Here is a table of 9 crystals of space group P-3m1 with their mean nearest-neighbour distance and density, all calculated with MACE-MPA-0 in MACE.

```
crystal     mean nearest-neighbour distance (Å)  density (g/cm³)
CoRu5                                    2.6185            11.60
NiRu                                     2.5474            10.53
Co3Cu2                                   2.4833             8.93
Nb3P2C                                   2.3813             6.68
Cd2SnTeSe2                               2.9510             6.52
GeSn2Te3                                 3.1090             6.24
Re2MoO9                                  1.8891             6.11
CaCd2Sb2                                 2.9827             5.69
Zr2TiO6                                  2.1395             5.59
```

The largest mean nearest-neighbour distance in the table belongs to GeSn2Te3 (3.1090 Å), and the smallest to Re2MoO9 (1.8891 Å). In this table there is no clear relation between the density and the mean nearest-neighbour distance.